A table of films with (010) faces with their mean nearest-neighbour distance and surface energy

Below are the mean nearest-neighbour distance and surface energy of 7 films with (010) faces. We calculated them with PET-OMat-S, using UPET.

\begin{tabular}{lrrrr}
\hline
crystal & crystal structure & film & mean nearest-neighbour distance (Å) & surface energy (J/m²) \\
\hline
Ta3CN2(010) & Ama2 & 13.6 Å & 2.07 & 2.999 \\
CoNiSi2(010) & Pmc2\_1 & 17.3 Å & 2.27 & 2.886 \\
Y4InN5(010) & Immm & 7.3 Å & 2.36 & 0.914 \\
NiPdSi2(010) & Pmmn & 6.6 Å & 2.36 & 1.242 \\
Al3Ni(010) & C2/m & 5.6 Å & 2.55 & 1.140 \\
TiMo(010) & Cmmm & 7.0 Å & 2.67 & 1.989 \\
KSb(010) & P2\_1/c & 17.7 Å & 3.22 & 0.240 \\
\hline
\end{tabular}

KSb(010) has the largest mean nearest-neighbour distance in the table, at 3.22 Å. Ta3CN2(010) has the smallest mean nearest-neighbour distance, at 2.07 Å. Here surface energy and mean nearest-neighbour distance mostly move in opposite directions. A higher surface energy usually comes with a smaller mean nearest-neighbour distance. TiMo(010) and Y4InN5(010) break the pattern. With 1.989 J/m² against 0.914 J/m², TiMo(010) has the higher surface energy. Its mean nearest-neighbour distance of 2.67 Å is larger than the 2.36 Å of Y4InN5(010).